**Calculated band gaps for crystals that contain tin**

Below you'll find band gaps for 10 crystals that contain tin. These are calculated values (PBE0@PBE, run in GPAW 26.7.0). Before these calculations, the structures had been relaxed with r2SCAN, which is another method. The mean atomic mass column comes straight from the formula, not from the calculations.

| crystal | structure | mean atomic mass (u) | band gap (eV) |
|---|---|---|---|
| CsSnBr2Cl | P4/mmm | 89.4 | 1.806 |
| Ge3Sn3N8 | Pm | 49.0 | 2.672 |
| Sr2HfSnO6 | I4/m | 56.8 | 6.663 |
| Ca2ZrSnO6 | I4/m | 38.6 | 6.719 |
| Sr2Zr3SnO9 | P4/mmm | 47.4 | 4.744 |
| SrAl2SnO6 | I-42m | 35.6 | 3.135 |
| CsSnI2Br | P4/mmm | 117.1 | 1.280 |
| ZrSnTeS3 | P2_1 | 72.3 | 3.057 |
| Ge3Sn2Te3S2 | Cm | 90.2 | 1.320 |
| Si3SnO8 | P-4m2 | 27.6 | 6.304 |

There is a general tendency for the mean atomic mass to be lower where the band gap is larger, with some exceptions. One exception is Sr2HfSnO6 compared with SrAl2SnO6: the band gap of Sr2HfSnO6 is larger (6.663 eV against 3.135 eV), but its mean atomic mass is higher, at 56.8 u against 35.6 u.

The same thing happens with Ca2ZrSnO6 and Si3SnO8. The band gap of Ca2ZrSnO6 is larger than that of Si3SnO8 (6.719 eV vs. 6.304 eV), yet its mean atomic mass is higher (38.6 u vs. 27.6 u). Of all the crystals listed, Ca2ZrSnO6 has the largest band gap and CsSnI2Br the smallest band gap: 6.719 eV and 1.280 eV, respectively. For the 5 crystals that contain oxygen, the mean band gap is 5.513 eV. For all the others it is 2.027 eV.